## Crystals that contain bismuth, with calculated volume per atom and density

The following 11 crystals that contain bismuth were calculated with MACE-MPA-0 in MACE, and the table reports their volume per atom and density. The mean atomic mass requires no calculation beyond the chemical formula of each crystal.

| crystal | structure | volume per atom (Å³) | mean atomic mass (u) | density (g/cm³) |
|---|---|---|---|---|
| ScAl2BiO6 | I-42m | 10.377 | 40.4 | 6.5 |
| TiAl2BiO6 | R32 | 10.369 | 40.7 | 6.5 |
| K4BiSbO5 | Amm2 | 23.158 | 51.6 | 3.7 |
| Ca2TaBiO6 | Amm2 | 22.144 | 56.6 | 4.2 |
| AlBiO3 | Pmm2 | 12.903 | 56.8 | 7.3 |
| LaGa2BiO6 | P-3m1 | 14.203 | 58.3 | 6.8 |
| LuBi2ClO4 | P4/mmm | 16.864 | 86.5 | 8.5 |
| In2Ni6BiSb | Pmm2 | 16.324 | 91.3 | 9.3 |
| BaMgBiCl | P4/nmm | 37.077 | 101.5 | 4.5 |
| In4BiSb3 | I4mm | 31.300 | 129.2 | 6.9 |
| YPtBi | half-Heusler | 25.487 | 164.3 | 10.7 |

Of all entries, BaMgBiCl shows the largest volume per atom (37.077 Å³). At the other end stands TiAl2BiO6, with 10.369 Å³. A larger volume per atom usually goes with a higher mean atomic mass in this table. One departure concerns K4BiSbO5 and LaGa2BiO6. The volume per atom is 23.158 Å³ for K4BiSbO5 and 14.203 Å³ for LaGa2BiO6, while the mean atomic mass is 51.6 u and 58.3 u respectively, so the mean atomic mass of K4BiSbO5 is lower despite the larger volume per atom. The 3 crystals that contain aluminium have a mean volume per atom of 11.216 Å³, compared with 23.320 Å³ for the others.